### Comparing bulk modulus, mean nearest-neighbour distance and Young's modulus across crystals that contain tellurium

All values in the table are calculated results: the bulk modulus, mean nearest-neighbour distance and Young's modulus of 13 crystals that contain tellurium, obtained with PET-OMAD-S+D3(BJ) in UPET 0.3.1.

\begin{tabular}{lrrr}
\hline
crystal & bulk modulus (GPa) & mean nearest-neighbour distance (Å) & Young's modulus (GPa) \\
\hline
Mo2TeSe2S (R3m) & 71 & 2.4979 & 109 \\
CrTeO6 (Pm) & 39 & 1.7335 & 50 \\
MgZn5Te3S3 (P3m1) & 62 & 2.4304 & 64 \\
As2Te2Se (R-3m) & 54 & 2.7757 & 65 \\
Mg3Te2S (P3m1) & 43 & 2.5805 & 32 \\
BiSb3Te2Se4 (R3m) & 48 & 2.8963 & 55 \\
Zn6TeSe3S2 (C2) & 69 & 2.3536 & 75 \\
BiSbTeSe2 (R3m) & 48 & 2.8729 & 61 \\
W2Mo2TeS7 (P3m1) & 80 & 2.4131 & 125 \\
Sb2Te2S (R3m) & 49 & 2.8682 & 53 \\
BiSb5Te6Se3 (Cm) & 47 & 2.9538 & 54 \\
Zn2Cd2Te3Se (C2) & 52 & 2.5420 & 48 \\
W4Te3Se5 (Cm) & 70 & 2.5614 & 114 \\
\hline
\end{tabular}

When we compare the bulk modulus with the Young's modulus, we see that a higher bulk modulus usually comes with a higher Young's modulus. One case that goes against this is Zn2Cd2Te3Se compared with BiSb5Te6Se3. With a bulk modulus of 52 GPa against 47 GPa, Zn2Cd2Te3Se has the higher bulk modulus, but its Young's modulus of 48 GPa is lower than the 54 GPa of BiSb5Te6Se3.

The 4 crystals that contain antimony have a mean bulk modulus of 48 GPa, compared with 60 GPa for the others. Of all the crystals in the table, W2Mo2TeS7 has the highest bulk modulus (80 GPa) and CrTeO6 the lowest (39 GPa). If we only looked at the bulk modulus, Zn6TeSe3S2 and W4Te3Se5 would seem alike (69 GPa and 70 GPa), but the Young's modulus separates them clearly (75 GPa against 114 GPa).